**Exercise on crystals of space group R3 that contain fluorine: formation energy, volume per atom, minimum direct gap and density**

Using Quantum ESPRESSO at the PBE level, we computed the formation energy, volume per atom, minimum direct gap and density of 7 crystals of space group R3 that contain fluorine. The table collects these results. Keep in mind that PBE usually gives volumes slightly larger than measured ones, and so densities that are slightly too low.

```
crystal         formation energy (eV/atom)  volume per atom (Å³)  minimum direct gap (eV)  density (g/cm³)
Ba3Mg2CdB3O9F3                      -2.791                  14.5                     3.66            4.412
Ba3Mg2ZnB3O9F3                      -2.834                  14.0                     4.13            4.288
Ba3Mg2HgB3O9F3                      -2.703                  14.7                     2.82            4.826
CsTlPb2F6                           -2.347                  22.6                     3.93            6.374
CsNaPb2F6                           -2.516                  20.7                     3.96            5.484
CsInPb2F6                           -2.318                  22.7                     3.63            5.685
Ba3CaMg2B3O9F3                      -2.982                  14.5                     4.12            4.007
```

In most cases, the crystal with the higher formation energy also has the larger volume per atom. Compare Ba3Mg2ZnB3O9F3 with Ba3CaMg2B3O9F3. Although Ba3Mg2ZnB3O9F3 has the higher formation energy of the two (-2.834 eV/atom against -2.982 eV/atom), its volume per atom of 14.0 Å³ is smaller than the 14.5 Å³ of Ba3CaMg2B3O9F3. Split the table into the 3 crystals that contain lead and the rest. The mean volume per atom is 22.0 Å³ in the first group and 14.4 Å³ in the second. Along Ba3Mg2ZnB3O9F3 14.0 Å³, Ba3Mg2CdB3O9F3 14.5 Å³, Ba3Mg2HgB3O9F3 14.7 Å³, where a single element is replaced by the next one down its group, the volume per atom increases steadily. No crystal in the table exceeds CsInPb2F6 in volume per atom (22.7 Å³), and none falls below Ba3Mg2ZnB3O9F3 (14.0 Å³).